The transverse speed of sound, bulk modulus, volume per atom and minimum optical phonon frequency of 12 crystals of space group R-3m that contain cobalt were calculated with MACE-MPA-0. The program was MACE. The results are in the table.

| crystal | transverse speed of sound (km/s) | bulk modulus (GPa) | volume per atom (Å³) | min. optical phonon at Γ (cm⁻¹) |
|---|---|---|---|---|
| Co2RhRu | 3.496 | 230.7 | 12.75 | 85.01 |
| CoNiRu2 | 3.488 | 243.4 | 12.58 | 89.76 |
| TiAl3Co3W | 2.968 | 159.9 | 13.17 | −52.20 |
| CoCu | 2.944 | 175.0 | 11.45 | 119.45 |
| CoNi2RuSi8 | 2.779 | 168.1 | 13.72 | 65.57 |
| TaNbCo4 | 2.620 | 238.8 | 12.77 | 69.09 |
| Co3Ge2Se2 | 2.571 | 104.6 | 15.05 | −93.98 |
| In2Fe4Co | 2.473 | 136.5 | 14.21 | 95.82 |
| Nb2Co3Ag | 2.415 | 181.8 | 14.06 | −35.94 |
| Ta2Co3Ag | 2.340 | 206.6 | 13.94 | −46.24 |
| Zr7Co6 | 2.305 | 136.0 | 16.51 | 42.02 |
| Co3Cu3Sn2 | 1.887 | 149.4 | 13.46 | 66.49 |

Zr7Co6 has the largest volume per atom in the table, 16.51 Å³. The smallest volume per atom belongs to CoCu, with 11.45 Å³. There is a trend. A larger volume per atom tends to go with a lower bulk modulus. Not every pair follows the trend. Take TaNbCo4 and CoCu, with a volume per atom of 12.77 Å³ and 11.45 Å³. The bulk modulus values are 238.8 GPa and 175.0 GPa. So the bulk modulus of TaNbCo4 is higher, against the trend. Some entries in the table carry a minus sign. These are imaginary frequencies, written as negative numbers. We conclude that the structure is not stable in this form.